## Point defects in crystals that contain vanadium: change in volume per atom and distance to the site's neighbours

Here are change in volume per atom and distance to the site's neighbours for 19 point defects in crystals that contain vanadium. All values come from MACE-MPA-0 calculations run in MACE 0.3.16.

| crystal | crystal structure | defect | change in volume (%) | mean distance to neighbours (Å) |
|---|---|---|---|---|
| V | bcc | 12.5% Ti | 3.334 | 2.609 |
| V3Ge | Pm-3n | 16.7% Mo | 3.316 | 2.773 |
| VMn | CsCl type | 12.5% Mo | 3.276 | 2.552 |
| TaVO5 | Pnma | Zr-doped, cell of 28 atoms | 2.916 | 2.101 |
| V3Cr | Fm-3m | Zr-doped, cell of 32 atoms | 1.966 | 2.650 |
| V2H | I4_1/amd | 25% N | 1.757 | 1.917 |
| VCo2Si6 | P-3m1 | In-doped, cell of 36 atoms | 1.751 | 2.719 |
| VC | rock salt | 6.25% Ti | 0.731 | 2.108 |
| VCoSb | half-Heusler | W-doped, cell of 24 atoms | 0.592 | 2.483 |
| TaVN2 | Cm | 8.33% C | 0.524 | 2.080 |
| TiVGe4 | F222 | Mn-doped, cell of 36 atoms | 0.499 | 2.780 |
| V3Sn | Pm-3n | 12.5% Pb | 0.407 | 2.800 |
| Hf2TiVO8 | Cm | 4.17% N | 0.262 | 1.964 |
| V6CoIr | Pm-3 | Fe-doped, cell of 32 atoms | -0.189 | 2.631 |
| TiVAl2O6 | R-3 | Ru-doped, cell of 40 atoms | -0.317 | 2.079 |
| VAl | P4/mmm | 25% Ga | -0.552 | 2.727 |
| VCrAs2 | Pmc2_1 | 6.25% P | -1.058 | 2.575 |
| Ti3VSi4 | Pmmm | 16.7% Mn | -1.943 | 2.705 |
| ScV2BrN2 | P-6m2 | Se-doped, cell of 24 atoms | -2.627 | 2.374 |

V3Sn with 12.5% Pb comes out with the largest distance to the site's neighbours, 2.800 Å. The smallest distance to the site's neighbours belongs to V2H with 25% N, at 1.917 Å. Sorting by distance to the site's neighbours leaves the change in volume per atom column without any clear trend. VMn with 12.5% Mo and VCrAs2 with 6.25% P have nearly the same distance to the site's neighbours (2.552 Å and 2.575 Å) but clearly different changes in volume per atom: 3.276 % and -1.058 %.